In the table that follows, 9 crystals that contain potassium are listed together with their entropy at 298 K and elastic constant C44. These values were not measured but calculated, with PET-OMAD-S in UPET 0.3.1.

\begin{tabular}{lrr}
\hline
crystal & entropy at 298 K (J/(K·mol of atoms)) & C44 (GPa) \\
\hline
K2PdC2 (P-3m1) & 33.9 & 5.32 \\
K4BeP2 (R-3m) & 38.3 & 2.37 \\
KCl (rock salt) & 42.1 & 6.51 \\
KCuTe (P6\_3/mmc) & 43.7 & 12.71 \\
K2PdBr4 (P4/mmm) & 46.8 & 5.95 \\
KBr (rock salt) & 48.9 & 4.91 \\
K3As (P6\_3/mmc) & 49.1 & 5.09 \\
KLaTe2 (R-3m) & 49.5 & 15.27 \\
KI (rock salt) & 54.9 & 3.04 \\
\hline
\end{tabular}

Of all the crystals listed, KLaTe2 had the highest elastic constant C44 and K4BeP2 the lowest. Across these crystals, the entropy at 298 K did not follow the elastic constant C44 in any recognisable way. The elastic constant C44 decreased step by step along the series KCl 6.51 GPa, KBr 4.91 GPa, KI 3.04 GPa, in which one element moved down its group and nothing else changed.